Maximum atomic spin moment, gap between filled and empty levels and maximum shift of a host atom of point defects in crystals that contain cadmium

For 6 point defects in crystals that contain cadmium, maximum atomic spin moment, gap between filled and empty levels and maximum shift of a host atom were calculated with PBEsol using the unnamed plane-wave code and are tabulated below.

| crystal | crystal structure | defect | max. spin moment of an atom (μB) | gap between filled and empty levels (eV) | max. shift of a host atom (Å) |
|---|---|---|---|---|---|
| Ga4CdO7 | C2/c | Ga vacancy (site 2 of 2), cell of 23 atoms | 0.68 | 0.083 | 0.69 |
| CdSnO3 | R3c | F interstitial, cell of 41 atoms | 0.23 | 0.057 | 0.82 |
| MnCdTe2 | Cm | Te vacancy (next to 1 Cd and 3 Mn), cell of 31 atoms | 4.21 | 0.779 | 1.28 |
| ZnAl3GaCdO8 | R3m | Al vacancy, cell of 27 atoms | 0.47 | 0.000 | 0.25 |
| CdPtF6 | R-3 | Cd vacancy, cell of 31 atoms | 0.23 | 0.000 | 0.08 |
| ZnCd2Hg3Te3S3 | Cm | Te-on-Hg antisite (site 1 of 2), cell of 36 atoms | 0.02 | 0.000 | 0.31 |

On the whole, the maximum shift of a host atom is larger where the gap between filled and empty levels is larger. Compared with the F interstitial in CdSnO3, the Ga vacancy in Ga4CdO7 has the larger gap between filled and empty levels (0.083 eV against 0.057 eV), yet its maximum shift of a host atom of 0.69 Å is smaller than the 0.82 Å of the F interstitial in CdSnO3. At 1.28 Å, the maximum shift of a host atom of the Te vacancy in MnCdTe2 is the largest maximum shift of a host atom in the table. At 0.08 Å, that of the Cd vacancy in CdPtF6 is the smallest maximum shift of a host atom.